### A look at lattice parameter a and density in crystals of the CsCl type

Calculations with PBEsol+D4, run in GPAW, supplied the lattice parameter a and density of the 19 crystals of the CsCl type collected in the table below.

```
crystal  a (Å)  density (g/cm³)
NaCl      3.42             2.42
TiAl      3.14             4.01
CsI       4.46             4.86
AlCu      2.94             5.91
YCu       3.40             6.43
TiCo      2.93             7.08
TlI       4.23             7.29
AlRu      2.97             8.16
AlRh      2.96             8.30
TiRh      3.06             8.72
ZnNi      2.80             9.34
MnRh      2.98             9.90
NbRu      3.13            10.53
InRh      3.17            11.33
AlAu      3.16            11.78
TiAu      3.21            12.33
AlPt      3.05            13.05
AlIr      2.97            13.84
TaRu      3.13            15.23
```

The density and the lattice parameter a show no clear connection in this table. The largest lattice parameter a in the table belongs to CsI, at 4.46 Å, while ZnNi sits at the other end with 2.80 Å.